We report calculated mean nearest-neighbour distance and net spin moment per atom for 14 crystals that contain sulfur. Calculations used PBEsol in VASP.

```
crystal     structure  mean nearest-neighbour distance (Å)  net moment per atom (μB)
Ti3MnS6           R-3                                 2.37                     0.290
EuZrS2F2         P4mm                                 2.49                     1.112
GaMo4S8         F-43m                                 2.31                     0.045
EuPbS2           R-3m                                 2.90                     1.750
Cr2CuTe2S2         Cm                                 2.35                     0.736
FeCu2GeS4       I-42m                                 2.26                     0.479
MnZnS2            R3m                                 2.34                     1.249
MnBeSeS          Pmm2                                 2.23                     1.248
Mn5S8            C2/m                                 2.24                     0.140
CrGe2Se2S        Immm                                 2.61                     0.667
MnCdSeS            Cm                                 2.42                     0.000
Sr2VSnS6        P-3m1                                 2.58                     0.100
CrS2            Fd-3m                                 2.32                     0.669
Cr4CdFeS8       F-43m                                 2.35                     1.135
```

Within this table, mean nearest-neighbour distance does not follow net spin moment per atom in any evident way. The largest net spin moment per atom is found for EuPbS2, the smallest net spin moment per atom for MnCdSeS.